Longitudinal speed of sound, Poisson's ratio, Debye temperature and density for crystals that contain nitrogen

Listed: longitudinal speed of sound, Poisson's ratio, Debye temperature and density of 10 crystals that contain nitrogen. All values were calculated with PBEsol in VASP.

| crystal | structure | longitudinal speed of sound (km/s) | Poisson's ratio | elastic Debye temperature (K) | density (g/cm³) |
|---|---|---|---|---|---|
| ZrHfN2O | I4mm | 6.02 | 0.38 | 339.53 | 6.0 |
| Sc2AlN3 | Imm2 | 8.27 | 0.35 | 564.25 | 3.4 |
| Fe3N4 | Fd-3m | 8.45 | 0.34 | 670.96 | 6.1 |
| YGaIn2N4 | Pm | 5.67 | 0.34 | 376.19 | 6.2 |
| HfNbW2N4 | P3m1 | 6.15 | 0.33 | 475.20 | 13.8 |
| Al4PN3 | P3m1 | 9.06 | 0.29 | 701.47 | 3.0 |
| LaScInN3 | I4mm | 5.83 | 0.29 | 433.26 | 6.6 |
| Y2InN3 | Pmmm | 6.83 | 0.23 | 554.07 | 6.7 |
| AlBPN | P3m1 | 10.39 | 0.23 | 904.00 | 3.0 |
| B4P3N | Cm | 11.46 | 0.17 | 1093.70 | 3.1 |

Split by whether they contain phosphorus, the crystals give mean densities of 3.0 g/cm³ (3 crystals) and 7.0 g/cm³ (the rest). Where the longitudinal speed of sound is higher, the density is mostly lower. An exception is HfNbW2N4: its longitudinal speed of sound is higher than that of YGaIn2N4 (6.15 km/s against 5.67 km/s), yet its density is higher (13.8 g/cm³ against 6.2 g/cm³). A further exception is found for Y2InN3 and ZrHfN2O: Y2InN3 has the higher longitudinal speed of sound (6.83 km/s against 6.02 km/s), yet its density is higher than that of ZrHfN2O (6.7 g/cm³ against 6.0 g/cm³).